Calculations with PET-OMAD-S, carried out in UPET, provided the shear modulus, volume per atom and Poisson's ratio of the 17 crystals of four elements given in the table.

\begin{tabular}{lrrr}
\hline
crystal & shear modulus (GPa) & volume per atom (Å³) & Poisson's ratio \\
\hline
CsKIBr (P4mm) & 5.8 & 46.182 & 0.2618 \\
Li2GaInTe4 (I-4) & 11.8 & 30.850 & 0.3092 \\
ZrSiGe4Sn2 (Cm) & 20.0 & 24.588 & 0.3476 \\
Y2ScInN4 (R-3m) & 101.4 & 13.035 & 0.2484 \\
MgCd3TeSe3 (P3m1) & 13.7 & 29.261 & 0.3656 \\
WSnTe2Se2 (P-1) & 15.0 & 28.151 & 0.2685 \\
ZnCd3SeS3 (R3m) & 19.8 & 24.039 & 0.3530 \\
Lu3InPt3Sn2 (Amm2) & 44.0 & 20.361 & 0.3288 \\
ZnWPb2O6 (Fm-3m) & 46.7 & 12.685 & 0.3574 \\
YScNi2Bi2 (P-4m2) & 54.2 & 20.686 & 0.2434 \\
Y6ScAlN8 (P2/m) & 110.5 & 13.168 & 0.2356 \\
CsPbBr2Cl (P4/mmm) & 7.7 & 38.764 & 0.3427 \\
Sc4AlGa3N8 (Pm) & 43.7 & 12.418 & 0.3473 \\
ZrTiMo2Si8 (Pm) & 68.8 & 14.384 & 0.2978 \\
Hf3Ti2SiC6 (P31m) & 71.9 & 13.088 & 0.3272 \\
Mg2Cu2SnSb (P-4m2) & 38.6 & 19.368 & 0.2652 \\
Ta2ReMoP4 (Pmm2) & 109.0 & 14.634 & 0.2847 \\
\hline
\end{tabular}

With 110.5 GPa, Y6ScAlN8 has the highest shear modulus of all crystals in the table, whereas the shear modulus of CsKIBr is lowest, at 5.8 GPa. Where the shear modulus is higher, the volume per atom is mostly smaller. One deviation from the trend is found when Ta2ReMoP4 is compared with Sc4AlGa3N8: with a higher shear modulus (109.0 GPa against 43.7 GPa), Ta2ReMoP4 nevertheless has a volume per atom that is larger (14.634 Å³ against 12.418 Å³). When the crystals are divided according to whether they contain yttrium, the mean shear modulus is 88.7 GPa for the 3 that do and 36.9 GPa for those that do not.